### Results for crystals of space group I4/mmm that contain cobalt: degree of spin polarisation near the Fermi level, net spin moment per atom and density of states near the Fermi level

The following table gives the degree of spin polarisation near the Fermi level, net spin moment per atom and density of states near the Fermi level for 8 crystals of space group I4/mmm that contain cobalt. The values are results of LDA calculations run in VASP 6.6.1. The crystal structures had been relaxed with PBEsol beforehand. Mean atomic masses are also listed. They follow from the formula of each crystal rather than from the calculations.

```
crystal	degree of spin polarisation (%)	net moment per atom (μB)	DOS within 0.2 eV of the Fermi level (states/eV per atom)	mean atomic mass (u)
CoNi3	73.3	0.84	1.308	58.75
SrCo2P2	20.6	0.11	0.807	53.49
Co2NiMo2	47.1	0.47	1.227	73.69
CaCo2As2	14.8	0.24	0.657	61.56
CoNi8	77.3	0.72	1.451	58.72
Co2Cu	77.3	1.10	1.401	60.47
Fe4Co	11.1	2.20	0.975	56.46
CoCu2	60.7	0.49	0.883	62.01
```

The data suggest that density of states near the Fermi level and degree of spin polarisation near the Fermi level are linked, in the sense that a higher degree of spin polarisation near the Fermi level is mostly found together with a higher density of states near the Fermi level. Against this tendency, Fe4Co has a higher density of states near the Fermi level than SrCo2P2 (0.975 states/eV per atom and 0.807 states/eV per atom) but a lower degree of spin polarisation near the Fermi level (11.1 % and 20.6 %).